**Volume per atom, formation energy and net spin moment per atom of crystals of space group I4/mmm**

For 6 crystals of space group I4/mmm, the volume per atom, formation energy and net spin moment per atom were calculated with r2SCAN in the unnamed code. The results are listed in the table below.

| crystal | volume per atom (Å³) | formation energy (eV/atom) | net moment per atom (μB) |
|---|---|---|---|
| Al3Fe4 | 12.7 | -0.193 | 1.33 |
| MnCo5Pt2 | 12.6 | -0.181 | 1.77 |
| Al2Ni5Pt | 11.7 | -0.491 | 0.23 |
| MnCo5Pd2 | 12.5 | -0.040 | 1.76 |
| In2CoF4 | 16.5 | -1.890 | 0.43 |
| K4Na2MnCl8 | 29.5 | -2.050 | 0.33 |

In most of the table, where the net spin moment per atom is larger, the formation energy is higher as well. The tendency does not hold for MnCo5Pt2 and MnCo5Pd2. The net spin moment per atom of MnCo5Pt2, 1.77 μB, is larger than that of MnCo5Pd2, 1.76 μB, but its formation energy, -0.181 eV/atom, is lower than the -0.040 eV/atom of MnCo5Pd2. MnCo5Pd2 has the highest formation energy in the table (-0.040 eV/atom). The lowest formation energy is found for K4Na2MnCl8 (-2.050 eV/atom).